**Computed values for crystals that contain oxygen: maximum atomic spin moments**

Calculated with HSE06 in VASP, the maximum atomic spin moments of 14 crystals that contain oxygen are set out below. All crystal structures were relaxed beforehand with PBEsol. Unlike the other values, the mean atomic mass is fixed by the formula and was not calculated.

| crystal | structure | max. spin moment of an atom (μB) | mean atomic mass (u) |
|---|---|---|---|
| SrNiO2 | P4/mmm | 0.002 | 45 |
| Cu2SeSO8 | Amm2 | 0.816 | 31 |
| Li3Co2NiO6 | C2/m | 0.880 | 24 |
| Sc2CrN2O2 | P-6m2 | 2.138 | 29 |
| MgCr4NiO8 | F-43m | 2.915 | 30 |
| La2MnNiO6 | R-3 | 3.073 | 49 |
| LiCoO2 | P4/mmm | 3.169 | 24 |
| TiFeRuBiO6 | R3 | 4.099 | 51 |
| LaFe2BiO6 | R32 | 4.245 | 56 |
| ZrMnO3 | R-3 | 4.550 | 39 |
| Eu2TiSnO6 | P4/mmm | 6.700 | 57 |
| GdYO3 | P3m1 | 6.842 | 59 |
| Gd2O3 | C2/m | 6.847 | 72 |
| GdO | zinc blende | 6.954 | 87 |

The values of maximum atomic spin moment span the interval between SrNiO2, with 0.002 μB, and GdO, with 6.954 μB. There is a general tendency for a larger maximum atomic spin moment to be accompanied by a higher mean atomic mass. The tendency does not hold for LiCoO2 and SrNiO2. Here the crystal with the larger maximum atomic spin moment, LiCoO2 (3.169 μB against 0.002 μB), has the lower mean atomic mass (24 u against 45 u). For the 3 crystals that contain gadolinium, the maximum atomic spin moment averages 6.881 μB. The remaining entries average 2.962 μB.